Calculations with WC in Elk 10.4.9 gave the minimum direct gaps of 9 crystals that contain antimony. The table shows the results. The crystal structures had been relaxed with r2SCAN before these calculations. Unlike the other columns, the mean atomic mass is not computed. It is fixed by the formula.

\begin{tabular}{lrrr}
\hline
crystal & structure & mean atomic mass (u) & minimum direct gap (eV) \\
\hline
GaAlSb2 & R3m & 85.06 & 0.211 \\
Li2TlSb & Heusler & 85.00 & 0.221 \\
Ba2AgSb & Heusler & 126.07 & 0.603 \\
SbO2 & C2/c & 51.25 & 2.360 \\
Al3SbAs2 & P3m1 & 58.76 & 0.375 \\
Al3Sb2As & P3m1 & 66.56 & 0.368 \\
LiBeSb & P6\_3mc & 45.90 & 1.307 \\
ZrTiCo2Sb2 & P-4m2 & 83.41 & 1.125 \\
LiMgSb & P6\_3mc & 51.00 & 1.317 \\
\hline
\end{tabular}

SbO2 has the largest minimum direct gap in the table, 2.360 eV. GaAlSb2 has the smallest, 0.211 eV. The minimum direct gap and the mean atomic mass tend to move in opposite directions. A larger minimum direct gap usually goes with a lower mean atomic mass. An exception is Ba2AgSb. Its minimum direct gap of 0.603 eV is larger than the 0.221 eV of Li2TlSb. Its mean atomic mass of 126.07 u is higher than the 85.00 u of Li2TlSb. SbO2 and LiBeSb are another exception. SbO2 has the larger minimum direct gap, with 2.360 eV against 1.307 eV. Yet its mean atomic mass is higher than that of LiBeSb, with 51.25 u against 45.90 u. We can split the table in two. The 3 crystals that contain aluminium average 0.318 eV in minimum direct gap. The others average 1.155 eV.